This table holds calculated band gap, electron affinity and mean nearest-neighbour distance for 10 films with (010) faces. I ran the calculations in Quantum ESPRESSO 7.5 at the PBEsol level.

```
crystal          crystal structure    film  band gap (eV)  electron affinity (eV)  mean nearest-neighbour distance (Å)
Li2AgCl3(010)                 Immm   7.9 Å           2.98                   2.781                               2.5254
CsPbBr3(010)                  Pnma   9.1 Å           3.19                   2.725                               2.9589
MgV2O6(010)                   C2/m   6.9 Å           2.75                   4.843                               1.7181
Si2GeN4(010)                P2_1/m   6.0 Å           1.68                   4.552                               1.6914
LaSi(010)                     Pnma   4.0 Å           0.24                   2.415                               2.6749
Hf3SiO8(010)                  Cmmm   9.9 Å           2.19                   4.943                               1.8724
MgCd3Se2S2(010)                 Cm   6.3 Å           1.88                   3.989                               2.4814
ZrTiS4(010)                 P2_1/m   5.5 Å           0.50                   5.644                               2.3320
V2O5(010)                     Pmmn  17.5 Å           1.03                   5.629                               1.6919
SrSiN2(010)                 P2_1/c  10.9 Å           2.09                   1.588                               1.9067
```

In these data the electron affinity shows no clear dependence on the band gap.